The rows hold 9 crystals that contain nickel. Their band gaps are calculated values, obtained with PBE0 in VASP. PBE was used for the relaxation that preceded these calculations. Unlike the other values, mean atomic mass is taken directly from the formula.

| crystal | band gap (eV) | mean atomic mass (u) |
|---|---|---|
| Zr2NiPdSn2 (P-4m2) | 0.9 | 97 |
| Ti2NiPtSi2 (P-4m2) | 1.5 | 68 |
| ZrNiSn (half-Heusler) | 1.2 | 90 |
| K2NiF4 (I4/mmm) | 7.1 | 30 |
| Zr2HfNi3Sn3 (Imm2) | 1.3 | 99 |
| ZrHfTiNi3Sn3 (Cm) | 1.3 | 94 |
| KNiF3 (cubic perovskite) | 6.0 | 31 |
| TiNiSi (half-Heusler) | 1.7 | 45 |
| CoNiF4 (Cmmm) | 5.5 | 32 |

Mean atomic mass and band gap run in opposite directions, as a rule. A higher mean atomic mass mostly comes with a smaller band gap. Zr2HfNi3Sn3 breaks the tendency. With 99 u, its mean atomic mass is higher than the 90 u of ZrNiSn. Its band gap of 1.3 eV is larger than the 1.2 eV of ZrNiSn. The band gap ranges from 0.9 eV for Zr2NiPdSn2 to 7.1 eV for K2NiF4. Averaged over the 3 crystals that contain fluorine, the band gap is 6.2 eV. Over all other crystals it is 1.3 eV.